## Table of volume per atom and longitudinal speed of sound for crystals that contain indium

For 13 crystals that contain indium, the table gives the volume per atom and longitudinal speed of sound as calculated with PBE. The calculations were run in the unnamed plane-wave code. It should be kept in mind that some of these crystals exist only on paper, and calculations of this kind cannot show whether all of them can be made.

| crystal | structure | volume per atom (Å³) | longitudinal speed of sound (km/s) |
|---|---|---|---|
| In2SiGeO7 | Imma | 10.406 | 6.998 |
| InBO3 | R-3c | 10.876 | 6.718 |
| TiInO3 | cubic perovskite | 12.015 | 6.734 |
| Al2Ga3InN6 | Cm | 12.034 | 7.460 |
| In2MoO6 | P4_2/mnm | 12.716 | 6.397 |
| InNi2Ag | P4/mmm | 14.841 | 4.561 |
| InPt5Pb | P4/mmm | 18.599 | 3.621 |
| Ga3InS6 | R3 | 19.751 | 5.002 |
| LiInTeO | Pmm2 | 22.052 | 3.225 |
| GaInP2 | Cm | 23.519 | 5.242 |
| GaInAs2 | Amm2 | 26.552 | 4.251 |
| AlInBiP | R3m | 29.636 | 3.828 |
| GaInSb2 | R3m | 33.321 | 3.612 |

As a general tendency, the longitudinal speed of sound and the volume per atom move in opposite directions: crystals whose longitudinal speed of sound is higher usually have a smaller volume per atom. One exception is GaInP2 compared with InPt5Pb: its longitudinal speed of sound is higher, 5.242 km/s against 3.621 km/s, but its volume per atom of 23.519 Å³ is larger than the 18.599 Å³ of InPt5Pb. The comparison of AlInBiP with LiInTeO gives a further exception. Although AlInBiP reaches a higher longitudinal speed of sound of 3.828 km/s, compared with 3.225 km/s for LiInTeO, its volume per atom (29.636 Å³) is larger than that of LiInTeO (22.052 Å³).